The density, band gap and mean nearest-neighbour distance given here for 10 crystals of three elements were obtained by calculation, using r2SCAN as implemented in the unnamed code. The column with the mean atomic mass is derived from the formula of each crystal rather than calculated.

| crystal | structure | density (g/cm³) | band gap (eV) | mean nearest-neighbour distance (Å) | mean atomic mass (u) |
|---|---|---|---|---|---|
| Sr3SiSe | P3m1 | 3.550 | 0.88 | 3.1231 | 73.98 |
| Mn2AuPd | Pmmm | 11.095 | 0.00 | 2.7541 | 103.32 |
| Nb2CuRu | Cmmm | 9.483 | 0.00 | 2.7515 | 87.61 |
| InBiS2 | P-6m2 | 5.587 | 0.00 | 2.7413 | 96.98 |
| CdPb2Cl6 | I4/mmm | 5.062 | 2.74 | 2.7342 | 82.17 |
| MgHfSe3 | R-3 | 6.095 | 1.64 | 2.6519 | 87.94 |
| NbAl5Ir2 | I4/mmm | 8.533 | 0.00 | 2.5944 | 76.53 |
| Y2InN3 | P4/mmm | 6.584 | 0.59 | 2.3788 | 55.78 |
| Ba3Bi2O6 | I4/mmm | 7.230 | 0.73 | 2.3171 | 84.18 |
| AgWO3 | cubic perovskite | 9.535 | 0.00 | 2.1096 | 67.94 |

Looking at the band gap and the density side by side, one tends to fall as the other rises. Ba3Bi2O6 and InBiS2 go against this tendency. The band gap of Ba3Bi2O6 (0.73 eV) is larger than that of InBiS2 (0.00 eV), yet its density (7.230 g/cm³) is higher than the density of InBiS2 (5.587 g/cm³).